**Memo on density and formation energy of crystals of space group P-3m1**

I ran TPSS calculations in VASP 6.6.1 for 10 crystals of space group P-3m1 and collected their density and formation energy in the table below.

```
crystal   density (g/cm³)  formation energy (eV/atom)
Ge3Sn               5.243                        0.05
LaAl2Ge2            4.989                       -0.47
Ti3Ru2Os           10.254                       -0.76
ZrMoN2              8.020                       -0.90
TaNb2CN2           10.268                       -0.91
HfMoN2             11.467                       -0.92
TiMoN2              7.224                       -1.05
Li6Br3N             2.991                       -1.15
Zr2TiN3             6.688                       -1.80
La2O3               6.598                       -3.47
```

There is no consistent pattern linking density to formation energy among these entries. The series TiMoN2 -1.05 eV/atom, ZrMoN2 -0.90 eV/atom, HfMoN2 -0.92 eV/atom changes one element down a group of the periodic table, yet the formation energy goes up at some steps and down at others. The formation energy ranges from -3.47 eV/atom for La2O3 to 0.05 eV/atom for Ge3Sn. With values of 6.688 g/cm³ and 6.598 g/cm³, Zr2TiN3 and La2O3 are almost equal in density, yet their formation energy differs clearly: -1.80 eV/atom against -3.47 eV/atom.